The table lists shear modulus, formation energy, bulk modulus and lattice parameter a for 6 crystals of space group P4/m. All values were calculated with MACE-MPA-0+D3(BJ) in MACE.

| crystal | shear modulus (GPa) | formation energy (eV/atom) | bulk modulus (GPa) | a (Å) |
|---|---|---|---|---|
| Na2TaNbO6 | 104 | -2.733 | 141 | 5.5085 |
| Sr2ZrTiO6 | 99 | -3.407 | 164 | 5.6403 |
| Sr2HfSnO6 | 93 | -3.072 | 152 | 5.7180 |
| Sr2ZrSnO6 | 86 | -2.987 | 147 | 5.7457 |
| Sr2ZrHfO6 | 95 | -3.555 | 154 | 5.7711 |
| Sr2HfPbO6 | 77 | -2.783 | 139 | 5.8210 |

Crystals with a higher formation energy mostly have a lower bulk modulus. Compare Na2TaNbO6 with Sr2HfPbO6. The formation energy is -2.733 eV/atom for Na2TaNbO6 and -2.783 eV/atom for Sr2HfPbO6, so it is higher for Na2TaNbO6. The bulk modulus is 141 GPa for Na2TaNbO6 and 139 GPa for Sr2HfPbO6, which is higher for Na2TaNbO6.